For 14 crystals of 5 elements I have computed the formation energy and band gap with PW91, using VASP. The results are collected in the table below. The column of mean atomic masses stands apart from the others: its values follow from the composition alone.

| crystal | structure | mean atomic mass (u) | formation energy (eV/atom) | band gap (eV) |
|---|---|---|---|---|
| SrCaTiSnO6 | Pmmm | 39.03 | -2.705 | 2.81 |
| Ba3SrTaNbO9 | P3m1 | 61.16 | -3.062 | 3.17 |
| AlGa3SbAs2P | Pm | 67.34 | -0.337 | 0.29 |
| K4Pb2P2BrCl | Immm | 74.81 | -0.623 | 0.00 |
| BaSrTiSnO6 | Pmmm | 48.75 | -2.728 | 2.36 |
| LaLuYScO6 | R3 | 54.37 | -3.548 | 4.06 |
| LiTaNbHO6 | R3 | 37.78 | -2.329 | 2.89 |
| Y2Re4SiGeC2 | Amm2 | 104.74 | -0.399 | 0.00 |
| Zn4Si2GeSnN8 | P1 | 38.82 | -0.417 | 1.74 |
| Zr3CoRuWSi3 | Pm | 77.97 | -0.777 | 0.00 |
| ZrHfSiGeO8 | Pmmm | 41.54 | -2.687 | 1.34 |
| NaLiTaNbO6 | R3 | 39.98 | -2.701 | 3.20 |
| KLiTaNbO6 | R3 | 41.59 | -2.675 | 2.68 |
| SrTiSnPbO6 | Pmmm | 55.74 | -2.323 | 2.52 |

Looking down the table, I see that the crystals with a higher formation energy mostly show a smaller band gap. A counterexample: LiTaNbHO6 (formation energy -2.329 eV/atom, band gap 2.89 eV) and BaSrTiSnO6 (formation energy -2.728 eV/atom, band gap 2.36 eV). The formation energy of LiTaNbHO6 is higher, yet its band gap is larger. SrTiSnPbO6 and ZrHfSiGeO8 also run against the tendency: the formation energy is -2.323 eV/atom for SrTiSnPbO6 and -2.687 eV/atom for ZrHfSiGeO8, yet the band gap is 2.52 eV for SrTiSnPbO6 and 1.34 eV for ZrHfSiGeO8, so the band gap of SrTiSnPbO6 is larger. If I take only the 9 crystals that contain oxygen, the mean band gap comes to 2.78 eV. The remaining crystals give a mean of 0.41 eV.

With PW91, one should expect band gaps that are usually smaller than the measured ones.